## Calculated formation energy and volume per atom, crystals that contain vanadium

We calculate formation energy and volume per atom for 6 crystals that contain vanadium with PBE, running SIESTA, and list the results below.

| crystal | structure | formation energy (eV/atom) | volume per atom (Å³) |
|---|---|---|---|
| V2GeSn | P3m1 | 0.39 | 19.8 |
| ZrVZn | Imma | -0.12 | 16.8 |
| Ti2TaVSi4 | Pmm2 | -0.39 | 14.7 |
| Ta3VS10 | Cm | -0.67 | 25.3 |
| NaVSO2 | P4/mmm | -1.67 | 13.6 |
| VRuO4 | Cmmm | -1.82 | 10.2 |

The volume per atom and the formation energy tend to rise together here: a larger volume per atom usually comes with a higher formation energy. Ta3VS10 and ZrVZn do not fit the tendency. With the larger volume per atom (25.3 Å³ against 16.8 Å³), Ta3VS10 still has the lower formation energy (-0.67 eV/atom against -0.12 eV/atom).